The table lists Debye temperature and minimum optical phonon frequency for 8 crystals that contain hafnium, all calculated at the PET-OMat-S level with UPET.

| crystal | structure | elastic Debye temperature (K) | min. optical phonon at Γ (cm⁻¹) |
|---|---|---|---|
| HfTiCrN3 | I4mm | 588.0 | 115.5 |
| HfTa2C3 | Immm | 541.3 | 120.5 |
| ZrHfNbN3 | Imm2 | 519.0 | 103.4 |
| HfTa2N3 | P-6m2 | 463.8 | 57.9 |
| HfTaAlC | P-3m1 | 412.5 | 54.1 |
| KHf2FeO6 | Pmmm | 407.7 | 56.3 |
| HfW2SnN4O4 | Cm | 398.1 | 55.5 |
| Zr3HfCu2 | P2/m | 285.5 | 63.5 |

Sorting by minimum optical phonon frequency puts the crystals roughly, but not strictly, in order of rising Debye temperature. Zr3HfCu2 and HfTaAlC go against this: Zr3HfCu2 has the higher minimum optical phonon frequency (63.5 cm⁻¹ against 54.1 cm⁻¹), yet its Debye temperature is lower, 285.5 K against 412.5 K. At 120.5 cm⁻¹, the minimum optical phonon frequency of HfTa2C3 is the highest in the set, while HfTaAlC sits at the bottom with 54.1 cm⁻¹.